This table collects calculated band gap and effective hole mass for 6 crystals that contain silicon. The method throughout is optB86b-vdW, and the program is VASP. The crystal structures were relaxed beforehand with r2SCAN, a different method from the one used for the values here.

```
crystal     structure  band gap (eV)  hole mass (mₑ)
ScGaSiGeO7         P1            4.0            2.95
Si4Ge5Sn          I-4            0.5            0.12
Si5SnC6          P3m1            1.0            0.62
SiSn3O8          P2/m            1.5            1.59
SiGe3O8          P2/m            2.4            1.30
Si5GeC6          P3m1            1.8            0.62
```

The effective hole mass and the band gap tend to go together here. Where the effective hole mass is larger, the band gap is mostly larger as well. One exception is SiSn3O8. Its effective hole mass is larger than that of SiGe3O8 (1.59 mₑ against 1.30 mₑ), yet its band gap is smaller (1.5 eV against 2.4 eV). Among these crystals the effective hole mass is largest for ScGaSiGeO7 and smallest for Si4Ge5Sn, with values of 2.95 mₑ and 0.12 mₑ.